I ran SevenNet-0+D3(BJ) calculations in SevenNet on 7 crystals of space group Cc to get their mean nearest-neighbour distance, formation energy and density. The table gives the results. Unlike the other columns, the mean atomic mass needs no calculation, since the formula fixes it.

| crystal | mean atomic mass (u) | mean nearest-neighbour distance (Å) | formation energy (eV/atom) | density (g/cm³) |
|---|---|---|---|---|
| TiSiN2O | 23.99 | 1.712 | -1.772 | 2.81 |
| SiGeN2O | 28.95 | 1.700 | -1.202 | 3.74 |
| ScAlGaN3 | 30.61 | 1.932 | -1.304 | 4.27 |
| ZrSiN2O | 32.66 | 1.736 | -1.814 | 3.47 |
| AlGaInN3 | 42.26 | 1.947 | -0.718 | 5.70 |
| HfSiN2O | 50.12 | 1.725 | -1.932 | 5.50 |
| GaIn2As3 | 87.35 | 2.525 | -0.210 | 5.48 |

I see the density and the mean atomic mass rising together in most cases: a crystal with a higher density usually has a higher mean atomic mass. An exception I find is AlGaInN3, whose density (5.70 g/cm³) is higher than that of GaIn2As3 (5.48 g/cm³) while its mean atomic mass (42.26 u) is lower than that of GaIn2As3 (87.35 u). Although the atoms of GaIn2As3 are heavier than those of AlGaInN3, GaIn2As3 is the less dense crystal. Its volume per atom, 26.48 Å³, is large enough compared with 12.31 Å³ to outweigh the extra mass. In this set the density is lowest for TiSiN2O (2.81 g/cm³) and highest for AlGaInN3 (5.70 g/cm³). The series TiSiN2O 2.81 g/cm³, ZrSiN2O 3.47 g/cm³, HfSiN2O 5.50 g/cm³ shows the density rising with each heavier element of the group. HfSiN2O and GaIn2As3 are almost equal in density, at 5.50 g/cm³ and 5.48 g/cm³. Their mean atomic masses, 50.12 u and 87.35 u, are not.